Calculated substitution energy and distance to the site's neighbours of bismuth-doped crystals

All values in the table were calculated with PBEsol using VASP 6.6.1. They cover the substitution energy and distance to the site's neighbours of 18 bismuth-doped crystals.

<table>
<tr><th>crystal</th><th>crystal structure</th><th>defect</th><th>substitution energy (eV)</th><th>mean distance to neighbours (Å)</th></tr>
<tr><td>Sc2TeSe2</td><td>–</td><td>Bi-doped, sheet, cell of 35 atoms</td><td>1.8</td><td>3.0249</td></tr>
<tr><td>Sn3TeSe2</td><td>P-3m1</td><td>Bi-doped, cell of 24 atoms</td><td>1.0</td><td>3.0885</td></tr>
<tr><td>As4Te3S3</td><td>–</td><td>Bi-doped, sheet, cell of 20 atoms</td><td>0.9</td><td>3.0700</td></tr>
<tr><td>BeSe</td><td>wurtzite</td><td>Bi-doped, −3% biaxial strain in the (0001) plane, cell of 36 atoms</td><td>4.1</td><td>2.3967</td></tr>
<tr><td>Si3N4</td><td>P31c</td><td>Bi-doped, cell of 28 atoms</td><td>7.8</td><td>2.1235</td></tr>
<tr><td>PtTeS</td><td>P3m1</td><td>Bi-doped, cell of 27 atoms</td><td>0.0</td><td>2.7367</td></tr>
<tr><td>HfTi3O8</td><td>Immm</td><td>Bi-doped, cell of 36 atoms</td><td>7.1</td><td>2.1888</td></tr>
<tr><td>Si4Ge</td><td>R-3m</td><td>Bi-doped, cell of 30 atoms</td><td>1.6</td><td>2.6439</td></tr>
<tr><td>WSiGe</td><td>I4mm</td><td>Bi-doped, cell of 27 atoms</td><td>3.1</td><td>2.7764</td></tr>
<tr><td>TaW2N3</td><td>R32</td><td>Bi-doped, +2% biaxial strain in the (0001) plane, cell of 24 atoms</td><td>6.1</td><td>2.4223</td></tr>
<tr><td>PdPtS2</td><td>Pmm2</td><td>Bi-doped, cell of 32 atoms</td><td>0.7</td><td>2.6664</td></tr>
<tr><td>La5Sb3</td><td>P6_3/mcm</td><td>Bi-doped, cell of 32 atoms</td><td>0.4</td><td>3.3895</td></tr>
<tr><td>TiO2</td><td>P4_2/mnm</td><td>Bi-doped, cell of 24 atoms</td><td>7.1</td><td>2.1787</td></tr>
<tr><td>InSb3Te6</td><td>–</td><td>Bi-doped, sheet, cell of 20 atoms</td><td>0.6</td><td>2.9895</td></tr>
<tr><td>PdIrGe</td><td>P4/nmm</td><td>Bi-doped, cell of 24 atoms</td><td>1.1</td><td>2.6713</td></tr>
<tr><td>Li2NbOsO6</td><td>R-3</td><td>Bi-doped, cell of 40 atoms</td><td>6.3</td><td>2.2338</td></tr>
<tr><td>TiSiO4</td><td>F-43m</td><td>Bi-doped, cell of 24 atoms</td><td>7.2</td><td>2.1120</td></tr>
<tr><td>HfTi2CN2</td><td>P-3m1</td><td>Bi-doped, cell of 24 atoms</td><td>8.2</td><td>2.3336</td></tr>
</table>

Substitution energy and distance to the site's neighbours mostly move in opposite directions in this set. Compare Bi-doped Sc2TeSe2 and Bi-doped PdPtS2: substitution energy 1.8 eV and 0.7 eV, distance to the site's neighbours 3.0249 Å and 2.6664 Å. Despite the higher substitution energy, Bi-doped Sc2TeSe2 has the larger distance to the site's neighbours. Crystals that contain oxygen, 4 in total, average 2.1783 Å in distance to the site's neighbours. The remaining crystals average 2.7381 Å. The distance to the site's neighbours ranges from 2.1120 Å for Bi-doped TiSiO4 to 3.3895 Å for Bi-doped La5Sb3. Neutral defects only. The reference for exchanged atoms is the pure elements.